We calculated the formation energy, mean nearest-neighbour distance and band gap of 13 crystals of space group R-3m that contain nitrogen with LDA as implemented in VASP 6.6.1, and the table that follows reports the values obtained. The mean atomic mass listed for each crystal follows from its formula alone and does not come from the calculations. The band gaps obtained here with LDA are likely smaller than measured ones, as is usual for this method.

```
crystal   formation energy (eV/atom)  mean atomic mass (u)  mean nearest-neighbour distance (Å)  band gap (eV)
Zr6TiN7                       -2.167                 49.52                                2.235          0.000
Hf5CN4                        -1.999                 96.05                                2.236          0.000
Y3AlN4                        -1.826                 43.72                                2.304          0.209
Y5P2N3                        -1.804                 54.85                                2.507          0.000
Sc3InN4                       -1.722                 38.21                                2.228          0.514
Hf3V2CN4                      -1.664                 70.54                                2.147          0.000
Zr2CN                         -1.600                 52.12                                2.294          0.000
Y3GaN4                        -1.598                 49.06                                2.319          0.549
Y3InN4                        -1.589                 54.70                                2.377          0.814
NbAlN2                        -1.483                 36.98                                2.055          0.000
LiNbN2                        -1.048                 31.96                                1.898          1.011
Ba2HN                         -0.751                 72.42                                2.760          0.769
InAlN2                        -0.695                 42.45                                2.124          2.017
```

A general tendency emerges from the data, in that a higher formation energy is usually found in crystals with a larger band gap. Not all crystals follow the trend, as Sc3InN4 and NbAlN2 show. The band gap is larger for Sc3InN4 (0.514 eV versus 0.000 eV), but the formation energy of Sc3InN4, -1.722 eV/atom, is lower than that of NbAlN2, -1.483 eV/atom. In Y3AlN4 0.209 eV, Y3GaN4 0.549 eV, Y3InN4 0.814 eV, where only one element changes from one member of its group to the next, the band gap becomes larger step by step.